**Exercise: elastic constant C44, elastic constant C12 and minimum optical phonon frequency for a set of crystals of space group P4mm**

Using MACE 0.3.16 with MACE-MPA-0, the elastic constant C44, elastic constant C12 and minimum optical phonon frequency were calculated for each of 6 crystals of space group P4mm, and the table records the results.

```
crystal,C44 (GPa),C12 (GPa),min. optical phonon at Γ (cm⁻¹)
CsRbICl,2.5,10.9,23.94
Co2Ni2PdPt3,119.8,114.7,55.73
Mn2Fe3Ni4Pt,114.1,40.5,56.75
Fe3Co3Ni4,128.8,76.7,65.62
CoCu2Mo,97.3,102.2,101.62
Al2CuRh,74.0,133.8,111.54
```

In this set, the elastic constant C12 ranged from 10.9 GPa for CsRbICl to 133.8 GPa for Al2CuRh. Crystals with a higher minimum optical phonon frequency mostly had a higher elastic constant C12 as well, though the tendency was not strict. For Fe3Co3Ni4 compared with Co2Ni2PdPt3, the tendency was reversed. The minimum optical phonon frequency was 65.62 cm⁻¹ against 55.73 cm⁻¹, while the elastic constant C12 was 76.7 GPa against 114.7 GPa, so Fe3Co3Ni4 had the higher minimum optical phonon frequency and still the lower elastic constant C12.